UPET 0.3.1 calculations at the PET-OMat-S level supplied the maximum zone-centre phonon frequency without LO shift and minimum optical phonon frequency of the 10 crystals of space group R-3m collected here.

| crystal | max. phonon at Γ, no LO shift (cm⁻¹) | min. optical phonon at Γ (cm⁻¹) |
|---|---|---|
| CuAu3I4 | 114 | -41.7 |
| CuAuBr2 | 136 | -54.3 |
| Zr2Ti3 | 182 | -98.9 |
| CrW4 | 253 | 157.3 |
| Nb4Se3 | 254 | -88.9 |
| Al2Co3Cu3 | 320 | 113.5 |
| TaAl4Co | 369 | 135.0 |
| Ir4SiGe | 374 | 73.9 |
| Ta4Nb3C7 | 644 | 63.1 |
| Zr5SiN8 | 781 | -117.9 |

The highest minimum optical phonon frequency in the table belongs to CrW4, at 157.3 cm⁻¹, and the lowest minimum optical phonon frequency to Zr5SiN8, at -117.9 cm⁻¹. As far as this table goes, minimum optical phonon frequency and maximum zone-centre phonon frequency without LO shift appear unrelated. Where the table lists a frequency below zero, the frequency is in fact imaginary. The structure in this form is therefore not stable.